Fermi velocities of crystals that contain tellurium

This table holds calculated values of the Fermi velocities for 7 crystals that contain tellurium. The calculations were done in GPAW at the MS2 level. Before these calculations, the structures were relaxed with a different method, r2SCAN. Unlike the other columns, the mean atomic mass needs no calculation of the crystal. The formula fixes it.

```
crystal  structure  mean Fermi velocity (×10⁵ m/s)  mean atomic mass (u)
HgTe     rock salt                             7.9                 164.1
SnTe     NiAs type                             6.1                 123.2
SnTe     CsCl type                             7.8                 123.2
CdTe     rock salt                             5.4                 120.0
HgSnTeS     P4/mmm                             7.8                 119.7
Cd2TeSe     P4/mmm                             4.4                 107.8
Cd2TeS      P4/mmm                             5.4                  96.1
```

Crystals with a higher mean atomic mass mostly have a higher Fermi velocity as well, although this is a tendency rather than a strict rule. An exception appears with SnTe (NiAs type) and HgSnTeS. The Fermi velocity of SnTe (NiAs type) is lower (6.1 ×10⁵ m/s, against 7.8 ×10⁵ m/s for HgSnTeS), even though SnTe (NiAs type) has the higher mean atomic mass (123.2 u, against 119.7 u). HgTe has the highest Fermi velocity of the table, 7.9 ×10⁵ m/s. At the other end is Cd2TeSe, with 4.4 ×10⁵ m/s.